Below are bulk modulus and volume per atom for 12 crystals of four elements. Every value is a calculated result. The calculations used PBEsol and were run in VASP.

```
crystal      structure  bulk modulus (GPa)  volume per atom (Å³)
HfWCN           P4/mmm                 320                10.820
YSc2AlN4          Cmmm                 205                11.256
NbAlCoRu          P4mm                 217                13.598
Rb2NaRhF6        Fm-3m                  46                15.174
TiTaW2Mo4       P4/mmm                 263                15.626
ZrHf3Si4S4        I4mm                 145                16.271
Zr2Ti2CuAg        P4mm                 119                17.642
LuInCuAu         F-43m                 109                18.393
Na4MgZn3As4      I-42m                  41                20.571
Al3Ga2BAs6        P31m                  78                21.066
Zn5TeSeS3          R3m                  68                21.508
ScAlAsP         Pmn2_1                  67                22.192
```

The data show an inverse tendency. A larger volume per atom generally comes with a lower bulk modulus. Compare LuInCuAu with Rb2NaRhF6. The volume per atom is 18.393 Å³ for LuInCuAu and 15.174 Å³ for Rb2NaRhF6, so it is larger for LuInCuAu. The bulk modulus is 109 GPa for LuInCuAu and 46 GPa for Rb2NaRhF6, which is higher for LuInCuAu. The volume per atom is largest for ScAlAsP (22.192 Å³) and smallest for HfWCN (10.820 Å³).